**Calculated ionisation energy, mean nearest-neighbour distance, surface energy and band gap of films that contain oxygen**

Listed below are 14 films that contain oxygen with their ionisation energy, mean nearest-neighbour distance, surface energy and band gap. All values were calculated with r2SCAN in the unnamed code.

```json
[
  {"crystal": "PbSeO3(001)", "crystal structure": "P2_1/m", "film": "12.8 Å", "ionisation energy (eV)": 5.9, "mean nearest-neighbour distance (Å)": 1.86, "surface energy (J/m²)": 0.176, "band gap (eV)": 3.9},
  {"crystal": "Ag2CO3(001)", "crystal structure": "P2_1/m", "film": "14.8 Å", "ionisation energy (eV)": 6.5, "mean nearest-neighbour distance (Å)": 1.58, "surface energy (J/m²)": 0.529, "band gap (eV)": 1.1},
  {"crystal": "NiAsO4(110)", "crystal structure": "I4_1md", "film": "13.2 Å", "ionisation energy (eV)": 7.5, "mean nearest-neighbour distance (Å)": 1.80, "surface energy (J/m²)": 0.774, "band gap (eV)": 0.2},
  {"crystal": "Ba2Sn3O8(110)", "crystal structure": "C2/m", "film": "5.7 Å", "ionisation energy (eV)": 5.0, "mean nearest-neighbour distance (Å)": 2.11, "surface energy (J/m²)": 0.867, "band gap (eV)": 2.6},
  {"crystal": "Ca4P2O(100)", "crystal structure": "I4/mmm", "film": "9.0 Å", "ionisation energy (eV)": 3.0, "mean nearest-neighbour distance (Å)": 2.52, "surface energy (J/m²)": 0.914, "band gap (eV)": 1.1},
  {"crystal": "AlAgO2(10-10)", "crystal structure": "P6_3/mmc", "film": "7.5 Å", "ionisation energy (eV)": 5.3, "mean nearest-neighbour distance (Å)": 1.93, "surface energy (J/m²)": 1.040, "band gap (eV)": 1.5},
  {"crystal": "SrTiO3(100)", "crystal structure": "I4/mcm", "film": "11.1 Å", "ionisation energy (eV)": 6.5, "mean nearest-neighbour distance (Å)": 1.99, "surface energy (J/m²)": 1.178, "band gap (eV)": 2.9},
  {"crystal": "Sr2ZrTiO6(100)", "crystal structure": "I4/m", "film": "8.4 Å", "ionisation energy (eV)": 6.3, "mean nearest-neighbour distance (Å)": 2.05, "surface energy (J/m²)": 1.231, "band gap (eV)": 3.4},
  {"crystal": "Mg4Zn3O7(001)", "crystal structure": "C2/m", "film": "13.4 Å", "ionisation energy (eV)": 5.5, "mean nearest-neighbour distance (Å)": 2.04, "surface energy (J/m²)": 1.495, "band gap (eV)": 2.2},
  {"crystal": "CaZnO2(11-20)", "crystal structure": "R-3m", "film": "4.8 Å", "ionisation energy (eV)": 4.0, "mean nearest-neighbour distance (Å)": 2.12, "surface energy (J/m²)": 1.597, "band gap (eV)": 1.4},
  {"crystal": "Li2O(311)", "crystal structure": "antifluorite", "film": "9.7 Å", "ionisation energy (eV)": 4.3, "mean nearest-neighbour distance (Å)": 1.85, "surface energy (J/m²)": 1.677, "band gap (eV)": 3.0},
  {"crystal": "MgSiO3(001)", "crystal structure": "C2/m", "film": "16.7 Å", "ionisation energy (eV)": 6.3, "mean nearest-neighbour distance (Å)": 1.69, "surface energy (J/m²)": 1.694, "band gap (eV)": 3.5},
  {"crystal": "Ca2SnO4(100)", "crystal structure": "Pbam", "film": "11.5 Å", "ionisation energy (eV)": 5.8, "mean nearest-neighbour distance (Å)": 2.13, "surface energy (J/m²)": 1.743, "band gap (eV)": 2.2},
  {"crystal": "Al2SiGeO7(010)", "crystal structure": "Cm", "film": "7.8 Å", "ionisation energy (eV)": 7.7, "mean nearest-neighbour distance (Å)": 1.71, "surface energy (J/m²)": 1.817, "band gap (eV)": 3.6}
]
```

The highest ionisation energy in the table is found for Al2SiGeO7(010) (7.7 eV), and the lowest for Ca4P2O(100) (3.0 eV). The ionisation energy and the mean nearest-neighbour distance broadly run in opposite directions: the crystals with a higher ionisation energy mostly have a smaller mean nearest-neighbour distance.

Against this tendency, Sr2ZrTiO6(100) has a higher ionisation energy than Li2O(311) (6.3 eV against 4.3 eV) and still a larger mean nearest-neighbour distance (2.05 Å against 1.85 Å). Averaged over the 3 crystals that contain calcium, the ionisation energy comes to 4.3 eV. The other crystals give a mean of 6.1 eV.